### Electron affinity, band gap and ionisation energy across films with (11-20) faces

Below are 14 films with (11-20) faces with their electron affinity, band gap and ionisation energy, calculated with PBEsol+D3(BJ) using SIESTA. The geometries used here had been relaxed with PBE first.

```
crystal             crystal structure    film  electron affinity (eV)  band gap (eV)  ionisation energy (eV)
ZnS(11-20)                        R3m   7.7 Å                    3.23          2.853                     6.1
AlInHgO4(11-20)                   R3m   6.7 Å                    4.94          1.044                     6.0
Zn3Se2S(11-20)                   P3m1   8.0 Å                    3.74          2.240                     6.0
LiAlO2(11-20)                    R-3m   8.5 Å                    2.37          3.574                     5.9
MgZn3O4(11-20)                   P3m1   8.2 Å                    4.06          1.792                     5.9
Mg2SeS(11-20)                     R3m   6.2 Å                    3.07          2.767                     5.8
ZnSiN2(11-20)                     R3m   7.7 Å                    4.31          1.247                     5.6
CdHgTeSe(11-20)                  P3m1   6.8 Å                    3.86          1.540                     5.4
Zn3GeO4(11-20)                    R3m   6.8 Å                    4.38          0.883                     5.3
GaInP2(11-20)                     R3m   8.1 Å                    3.85          1.358                     5.2
AlInAs2(11-20)                    R3m   6.3 Å                    4.65          0.482                     5.1
B2SbAs(11-20)                    P3m1   7.1 Å                    4.18          0.821                     5.0
GaInAsP(11-20)                    R3m  12.4 Å                    3.97          1.027                     5.0
Al3Ga2Sb4As(11-20)                R3m   8.7 Å                    3.94          0.791                     4.7
```

ZnS(11-20) has the highest ionisation energy in the table, at 6.1 eV. Al3Ga2Sb4As(11-20) has the lowest ionisation energy, at 4.7 eV. Ordering the crystals by rising band gap puts them roughly in order of rising ionisation energy too.

Mg2SeS(11-20) and AlInHgO4(11-20) run the other way. The band gap of Mg2SeS(11-20), at 2.767 eV, is larger than the 1.044 eV of AlInHgO4(11-20), yet the ionisation energy of Mg2SeS(11-20) is lower, at 5.8 eV against 6.0 eV. Averaged over the 4 crystals that contain arsenic, the ionisation energy is 5.0 eV. For the others it is 5.7 eV.